For 7 films that contain carbon we calculated the density of states near the Fermi level and work function with PW91, using SIESTA, and the results are collected in the following table. The calculations start from structures that had already been relaxed with PBE.

```
crystal	crystal structure	film	DOS within 0.2 eV of the Fermi level (states/eV per atom)	work function (eV)
Zr4TiC5(100)	C2/m	19.0 Å	0.294	3.0
Hf5NbC6(010)	C2/m	4.9 Å	0.489	3.1
Ti2CN(110)	P4/mmm	10.7 Å	0.317	3.4
ZrTiC2(110)	P4/mmm	6.8 Å	0.267	3.8
SiGe4C3(11-20)	P3m1	5.0 Å	0.268	4.5
Si2GeC(11-20)	R3m	7.1 Å	0.205	4.6
Si2Ge3C3(11-20)	P3m1	8.2 Å	0.255	4.6
```

Crystals with a higher density of states near the Fermi level mostly have a smaller work function. Not every pair fits. Hf5NbC6(010) has a density of states near the Fermi level of 0.489 states/eV per atom and Zr4TiC5(100) one of 0.294 states/eV per atom, so the density of states near the Fermi level of Hf5NbC6(010) is higher, but the work function of Hf5NbC6(010) is larger: 3.1 eV, compared with 3.0 eV for Zr4TiC5(100).